# Shear modulus, maximum zone-centre phonon frequency without LO shift and volume per atom of crystals of space group Cm

For each of 15 crystals of space group Cm the table gives shear modulus, maximum zone-centre phonon frequency without LO shift and volume per atom from PET-OMAD-S calculations run in UPET.

```
crystal      shear modulus (GPa)  max. phonon at Γ, no LO shift (cm⁻¹)  volume per atom (Å³)
Al2Ga2SbN3                 41.06                                   850                 16.23
Ta2NbMoC4                 156.94                                   713                 10.80
YSc2InN4                  110.43                                   645                 12.30
Li3V3SeS5                  43.33                                   459                 14.57
Be3Cd5Te8                  18.71                                   451                 29.14
Al7InAs3P5                 37.59                                   444                 21.91
W2MoSi4Ge2                153.52                                   414                 13.85
AlIn4P5                    32.24                                   406                 24.29
Al2Ga2InAs5                33.11                                   351                 23.80
In4AsP3                    29.85                                   328                 26.08
Y2Al3SiSn                  46.72                                   325                 20.50
Al3Ga3InSb7                25.96                                   316                 29.59
TaNb3Sb2As2                70.23                                   274                 18.96
BiSb3Te4S2                 15.36                                   230                 29.50
Ge3TeSeS                   25.67                                   224                 22.66
```

Of all entries, Ta2NbMoC4 reaches the highest shear modulus, 156.94 GPa, while BiSb3Te4S2 has the lowest shear modulus, 15.36 GPa. Sorting by shear modulus roughly reverses the order by volume per atom, with smaller volumes per atom mostly among crystals of higher shear modulus.

The tendency fails for AlIn4P5 compared with Ge3TeSeS. Its shear modulus is higher (32.24 GPa against 25.67 GPa), but its volume per atom is larger (24.29 Å³ against 22.66 Å³). The same deviation occurs for Y2Al3SiSn and Al2Ga2SbN3. With 46.72 GPa against 41.06 GPa, Y2Al3SiSn has the higher shear modulus, yet its volume per atom of 20.50 Å³ is larger than the 16.23 Å³ of Al2Ga2SbN3. Averaged over the 3 crystals that contain tellurium, the shear modulus is 19.91 GPa, against 65.08 GPa for the rest.